Calculated volume per atom and formation energy of crystals of three elements

The table below lists the volume per atom and formation energy of 8 crystals of three elements, all calculated with r2SCAN in GPAW.

\begin{tabular}{lrrr}
\hline
crystal & structure & volume per atom (Å³) & formation energy (eV/atom) \\
\hline
MnAlCo2 & P4/mmm & 11.442 & -0.345 \\
Ti3Ta2Cu5 & P3m1 & 14.914 & 0.181 \\
LiSc2Pt & Heusler & 17.918 & -0.784 \\
La2BC3 & Amm2 & 17.971 & -0.244 \\
HfSiSe & P4/nmm & 18.123 & -1.101 \\
In4Au3Sn & P4mm & 22.468 & -0.072 \\
Ge7Pb3C2 & Cm & 22.679 & 0.577 \\
Cd4SeS3 & P3m1 & 26.144 & -0.800 \\
\hline
\end{tabular}

The formation energy ranges from −1.101 eV/atom for HfSiSe up to 0.577 eV/atom for Ge7Pb3C2. We find no clear pattern linking the formation energy to the volume per atom in this set. With volumes per atom of 17.971 Å³ and 18.123 Å³, La2BC3 and HfSiSe are close in this respect, yet the formation energy is −0.244 eV/atom for the one and −1.101 eV/atom for the other.